Summary of bulk modulus, volume per atom and density for crystals that contain zinc

Calculations with PET-MAD-S 1.6+D3(BJ) in UPET 0.3.1 gave the bulk modulus, volume per atom and density listed here for 17 crystals that contain zinc. The mean atomic mass needed no calculation beyond the formula.

| crystal | structure | mean atomic mass (u) | bulk modulus (GPa) | volume per atom (Å³) | density (g/cm³) |
|---|---|---|---|---|---|
| ZnGeBr6 | R3 | 77.2 | 19 | 27.442 | 4.7 |
| Zn3CdBr2Cl6 | P3m1 | 56.8 | 26 | 22.835 | 4.1 |
| MgZnAsI | P3m1 | 72.9 | 29 | 28.456 | 4.3 |
| ZnCdAsBr | R3m | 83.2 | 36 | 28.031 | 4.9 |
| Zn2PBr | P3m1 | 60.4 | 39 | 23.109 | 4.3 |
| Zn2GeSe2S2 | Fmm2 | 60.8 | 46 | 22.358 | 4.5 |
| Zn3HgTe2Se2 | Pmm2 | 101.2 | 53 | 26.683 | 6.3 |
| Zn2Cd2TeSe2S | P3 | 84.1 | 55 | 25.730 | 5.4 |
| MgZnSe2 | P-6m2 | 61.9 | 59 | 22.955 | 4.5 |
| ZnCdHg8S10 | C222 | 105.2 | 59 | 24.897 | 7.0 |
| Mg2Zn2TeS3 | Pmm2 | 50.4 | 61 | 22.915 | 3.7 |
| MgZn6Se7 | R3m | 69.2 | 61 | 22.805 | 5.0 |
| Zn2CdHgS4 | P3m1 | 71.5 | 66 | 22.159 | 5.4 |
| Mg3ZnF8 | Immm | 24.2 | 109 | 10.884 | 3.7 |
| MgZn3F8 | Immm | 31.0 | 113 | 11.264 | 4.6 |
| ZnO | wurtzite | 40.7 | 151 | 11.685 | 5.8 |
| ZnSiN2 | P3m1 | 30.4 | 191 | 10.315 | 4.9 |

Of all entries, the bulk modulus was highest for ZnSiN2 (191 GPa) and lowest for ZnGeBr6 (19 GPa). As a tendency, crystals with a higher bulk modulus showed a smaller volume per atom. A counterexample was Zn3HgTe2Se2 compared with Zn3CdBr2Cl6. Its bulk modulus of 53 GPa exceeded the 26 GPa of Zn3CdBr2Cl6, but its volume per atom of 26.683 Å³ was larger than the 22.835 Å³ of Zn3CdBr2Cl6. Across the table, the 4 crystals that contain bromine had a mean bulk modulus of 30 GPa, and the others one of 81 GPa.